### Density and mean nearest-neighbour distance in a set of crystals that contain oxygen

The density and mean nearest-neighbour distance tabulated here were calculated for 10 crystals that contain oxygen. The calculations used MACE-MPA-0 and were run in MACE 0.3.16. The mean atomic mass is not a calculated result but follows directly from the chemical formula.

| crystal | density (g/cm³) | mean nearest-neighbour distance (Å) | mean atomic mass (u) |
|---|---|---|---|
| CaNi2O4 (I4_1/a) | 4.68 | 1.92 | 31.6 |
| Sc2Al5InO12 (R3) | 4.46 | 1.92 | 26.6 |
| Ti2FeCoO6 (R3) | 4.68 | 1.93 | 30.7 |
| TiSn2O6 (C2) | 5.33 | 1.94 | 42.4 |
| YGa3O6 (R3) | 5.90 | 1.98 | 39.4 |
| ZnAu2SnO4 (P-3m1) | 9.15 | 2.08 | 80.3 |
| Sr2CuWO6 (I4/m) | 6.67 | 2.09 | 51.9 |
| NaTi2BiO6 (P4/mmm) | 5.92 | 2.10 | 42.4 |
| InAg3O2 (Pmma) | 6.76 | 2.13 | 78.4 |
| Y2O3 (P6/mmm) | 3.93 | 2.31 | 45.2 |

Crystals with a higher mean atomic mass tend, on the whole, to have a larger mean nearest-neighbour distance as well. One departure from the trend involves ZnAu2SnO4 and Y2O3. The mean atomic mass is 80.3 u for ZnAu2SnO4 and 45.2 u for Y2O3, whereas the mean nearest-neighbour distance is 2.08 Å and 2.31 Å respectively, so the mean nearest-neighbour distance of ZnAu2SnO4 is smaller despite its higher mean atomic mass.

Calculations of this kind do not show whether all of these crystals can be made, and some exist only on paper.